### Computed volumes per atom of selected crystals of space group I-4m2

The table below lists the volumes per atom of 10 crystals of space group I-4m2, calculated with LDA in CP2K 2026.2. The mean atomic mass is not a result of the calculations but follows directly from the formula.

| crystal | volume per atom (Å³) | mean atomic mass (u) |
|---|---|---|
| GaIn2N3 | 13.827 | 56.90 |
| Ti2GeO2 | 15.294 | 40.07 |
| Al3Ga2P5 | 19.896 | 37.53 |
| Mg2ZnS3 | 21.114 | 35.03 |
| MgGaIn2 | 21.723 | 80.92 |
| Sc2GeTe2Se2 | 24.981 | 82.24 |
| Al2GaSb2P | 25.134 | 66.36 |
| Hg5TeS4 | 26.461 | 125.88 |
| InGeSbTe4 | 29.813 | 117.09 |
| MgCd4Te3Se2 | 30.674 | 101.47 |

In general, the mean atomic mass tends to be higher where the volume per atom is larger, though not in every case. For Mg2ZnS3 (volume per atom 21.114 Å³, mean atomic mass 35.03 u) and GaIn2N3 (volume per atom 13.827 Å³, mean atomic mass 56.90 u), the tendency fails: the larger volume per atom belongs to Mg2ZnS3, yet its mean atomic mass is lower. Of all entries, GaIn2N3 has the smallest volume per atom at 13.827 Å³, and MgCd4Te3Se2 the largest at 30.674 Å³. For the 4 crystals in the table that contain tellurium, the mean volume per atom comes to 27.982 Å³. The remaining crystals have a mean of 19.498 Å³.

The calculations say nothing about whether all of these crystals can be made. A number of them are known only in theory.